## Sheets that contain niobium: mean nearest-neighbour distance and work function

The table lists 10 sheets that contain niobium with their mean nearest-neighbour distance and work function. Every value comes from my r2SCAN calculations in VASP.

\begin{tabular}{lrr}
\hline
crystal & mean nearest-neighbour distance (Å) & work function (eV) \\
\hline
NbMoS4 & 2.425 & 6.2 \\
Nb2PdS6 & 2.403 & 5.7 \\
NbW3Se4S4 & 2.454 & 5.6 \\
NbWMoSe6 & 2.545 & 5.5 \\
Nb2PdSe6 & 2.531 & 5.3 \\
Nb3WTe8 & 2.762 & 5.2 \\
NbW3Te4Se4 & 2.609 & 5.2 \\
NbW3Te6S2 & 2.574 & 5.0 \\
NbW3Te8 & 2.738 & 4.9 \\
Nb2PdTe6 & 2.722 & 4.8 \\
\hline
\end{tabular}

Where the work function is larger, the mean nearest-neighbour distance is mostly smaller. An exception I noticed is Nb3WTe8: its work function of 5.2 eV is above the 4.8 eV of Nb2PdTe6, but its mean nearest-neighbour distance, 2.762 Å, is larger than the 2.722 Å I get for Nb2PdTe6. I averaged the work function separately: 5.0 eV for the 5 crystals that contain tellurium, and 5.7 eV for the rest. The spread in work function is set by NbMoS4, at 6.2 eV, and Nb2PdTe6, at 4.8 eV.